### Results for crystals that contain selenium: volume per atom, density of states near the Fermi level and formation energy

The table below gives the volume per atom, density of states near the Fermi level and formation energy of 13 crystals that contain selenium. All values were calculated with PBEsol in the unnamed plane-wave code.

\begin{tabular}{lrrrr}
\hline
crystal & structure & volume per atom (Å³) & DOS within 0.2 eV of the Fermi level (states/eV per atom) & formation energy (eV/atom) \\
\hline
Ba2AlOsSe6 & Fm-3m & 24.50 & 1.0 & -0.8042 \\
VBiSe4 & Cmmm & 25.78 & 0.7 & -0.2097 \\
AlGaCuSe4 & I-4 & 22.52 & 0.7 & -0.4985 \\
Zr5Se4 & I4/m & 21.43 & 0.6 & -1.2260 \\
Ni2TeSe & P-6m2 & 16.24 & 0.6 & -0.2345 \\
HgSe & rock salt & 22.78 & 0.5 & -0.1165 \\
SnSe & CsCl type & 23.33 & 0.5 & -0.2374 \\
SnPbSeO2 & I4mm & 17.49 & 0.4 & -0.9255 \\
Cu3AsSe3S & R3m & 20.18 & 0.4 & -0.1483 \\
MnCuAgSnSe4 & I-4 & 24.29 & 0.2 & -0.2396 \\
Cu2GeSe2S & Imm2 & 20.06 & 0.2 & -0.2597 \\
ScInSe2 & R3m & 24.26 & 0.1 & -1.1745 \\
Cu2HgGeTeSeS2 & Cm & 22.26 & 0.1 & -0.2219 \\
\hline
\end{tabular}

The highest formation energy in the table belongs to HgSe, at −0.1165 eV/atom. The lowest belongs to Zr5Se4, at −1.2260 eV/atom. Sorting the crystals by volume per atom does not bring the formation energy into any recognisable order. The mean formation energy is −0.2100 eV/atom for the 3 crystals that contain sulfur and −0.5666 eV/atom for all others. The volume per atom hardly differs between MnCuAgSnSe4 (24.29 Å³) and ScInSe2 (24.26 Å³), while the formation energy does: −0.2396 eV/atom for MnCuAgSnSe4, −1.1745 eV/atom for ScInSe2.